This table contains 13 point defects in crystals that contain iron together with their maximum atomic spin moment and density of states near the Fermi level. None of the values were taken from elsewhere, since I calculated all of them with PBEsol in VASP 6.6.1.

```
crystal    crystal structure                                       defect  max. spin moment of an atom (μB)  DOS within 0.4 eV of the Fermi level (states/eV per atom)
FeSe               NiAs type                                     6.25% As                              1.78                                                       1.04
Fe6CoPt               P4/mmm                 Pt vacancy, cell of 31 atoms                              2.74                                                       0.77
HfFe2            cubic Laves                   Zr-doped, cell of 24 atoms                              1.74                                                       0.90
FeCo4Ni3                P3m1                                       25% Ga                              1.96                                                       1.13
Fe2O3                   R-3c                  O vacancy, cell of 39 atoms                              1.98                                                       0.80
CaFe2AsP                I4mm                  P vacancy, cell of 24 atoms                              1.62                                                       0.69
YAl8Fe4               I4/mmm  Al vacancy (14-fold site), cell of 25 atoms                              1.53                                                       0.65
Fe3Co2Ni3              P-4m2                                     16.7% Zn                              2.60                                                       0.92
Fe2Ni              CdI2 type                   Pt-doped, cell of 27 atoms                              2.44                                                       1.26
SrLaFe2O6                R32          La-on-Fe antisite, cell of 40 atoms                              2.92                                                       0.37
AlFeCo2              Heusler                   Cr-doped, cell of 32 atoms                              2.70                                                       0.51
FeNi3             Cu3Au type                    W-doped, cell of 32 atoms                              2.82                                                       0.95
Fe2GeSn                P-6m2                                     11.1% Ga                              1.62                                                       0.79
```

The density of states near the Fermi level and the maximum atomic spin moment do not seem to be related in any clear way here. I found the largest maximum atomic spin moment for the La-on-Fe antisite in SrLaFe2O6, at 2.92 μB, while the smallest belongs to the Al vacancy in YAl8Fe4, at 1.53 μB.